In VASP, with revPBE, the volume per atom and density were calculated for 10 crystals that contain oxygen, and the table reports the results. Unlike the other columns, the mean atomic mass comes from the formula rather than from the calculations.

```
crystal      structure  mean atomic mass (u)  volume per atom (Å³)  density (g/cm³)
Fe2O3             R-3c                    32                  8.96              5.9
Al2O3              R-3                    20                  9.35              3.6
FeO          rock salt                    36                 10.22              5.8
LiTaO3             R3c                    47                 11.08              7.1
HfSiO4        I4_1/amd                    45                 11.12              6.7
MnO          rock salt                    35                 11.42              5.2
HfO2            Pca2_1                    70                 11.44             10.2
HfO2            rutile                    70                 12.87              9.1
Ta3Au2AsO13         P1                    64                 16.21              6.6
BaO2            I4/mmm                    56                 17.98              5.2
```

Among these crystals, BaO2 has the largest volume per atom, at 17.98 Å³, while Fe2O3 has the smallest, at 8.96 Å³. Taken over the whole table, a higher mean atomic mass is mostly found together with a larger volume per atom.

The tendency does not hold for BaO2 and HfO2 (Pca2_1). Of the two, BaO2 has the larger volume per atom (17.98 Å³ against 11.44 Å³), while its mean atomic mass is lower: 56 u against 70 u. With a volume per atom of 11.42 Å³ for MnO and 11.44 Å³ for HfO2 (Pca2_1), the two are almost alike in this respect, while their mean atomic masses of 35 u and 70 u differ clearly.